### Net spin moment per atom, formation energy and volume per atom of crystals that contain molybdenum

For 11 crystals that contain molybdenum I give here the net spin moment per atom, formation energy and volume per atom. The values come from my own calculations with PBE, run in VASP.

```
crystal     structure  net moment per atom (μB)  formation energy (eV/atom)  volume per atom (Å³)
FeMo             R-3m                       0.7                        0.32                 13.65
FeMo4Se8        F-43m                       0.3                       −0.47                 20.63
NbCo6Mo        P4/mmm                       0.2                       −0.10                 11.75
HfTi2MoO8        P422                       0.2                       −2.74                 10.29
TaMnMoP3           R3                       0.1                       −0.59                 14.33
NbV2MoS8         Pmmm                       0.1                       −0.69                 18.65
NiMo3B3          Cmcm                       0.0                       −0.50                 10.35
Hf9CoMo4     P6_3/mmc                       0.0                       −0.17                 19.58
Ni3Mo3B         Fd-3m                       0.0                       −0.06                 12.37
CrRuMoB2         Pnnm                       0.0                       −0.36                 10.41
V2FeNi6Mo4       R-3m                       0.0                       −0.06                 12.64
```

Between volume per atom and formation energy there is no evident link in these data.